# Calculated maximum shift of a host atom, outward shift of the neighbours and defect formation energy of cobalt vacancies

The maximum shift of a host atom, outward shift of the neighbours and defect formation energy of 9 cobalt vacancies are collected here. Each value is the result of a calculation with PBEsol in VASP 6.6.1.

| crystal | crystal structure | defect | max. shift of a host atom (Å) | mean outward shift of neighbours (Å) | defect formation energy (eV) |
|---|---|---|---|---|---|
| Co4Si3Ge | R3 | Co vacancy (next to 6 Co, 1 Ge and 6 Si), cell of 31 atoms | 0.11 | -0.03 | 1.58 |
| ZrCo2 | cubic Laves | Co vacancy, cell of 23 atoms | 0.03 | 0.00 | 1.99 |
| Hf4Co7Ge6 | Im-3m | Co vacancy (4-fold site), cell of 33 atoms | 0.08 | -0.08 | 1.88 |
| CaCo2As2 | I4/mmm | Co vacancy, cell of 24 atoms | 0.15 | -0.15 | 0.30 |
| NbCoSn | I-4m2 | Co vacancy, −1.5% biaxial strain in the (001) plane, cell of 23 atoms | 0.07 | -0.05 | 2.88 |
| TiNbCo4 | F-43m | Co vacancy, cell of 23 atoms | 0.10 | -0.05 | 2.20 |
| CoNiSi4 | Pmmn | Co vacancy, cell of 23 atoms | 0.14 | -0.08 | 3.04 |
| MnCoNi6 | P4/mmm | Co vacancy, cell of 31 atoms | 0.02 | -0.01 | 1.42 |
| TaCo2Ru | P4/mmm | Co vacancy, cell of 31 atoms | 0.08 | -0.01 | 2.36 |

- The outward shift of the neighbours is largest for the Co vacancy in ZrCo2, at 0.00 Å, and smallest for the Co vacancy in CaCo2As2, at -0.15 Å.
- Where the outward shift of the neighbours is larger, the maximum shift of a host atom is mostly smaller.
- Compare the Co vacancy in Co4Si3Ge with the Co vacancy in Hf4Co7Ge6. With -0.03 Å against -0.08 Å, the Co vacancy in Co4Si3Ge has the larger outward shift of the neighbours. Its maximum shift of a host atom, however, is larger, at 0.11 Å against 0.08 Å.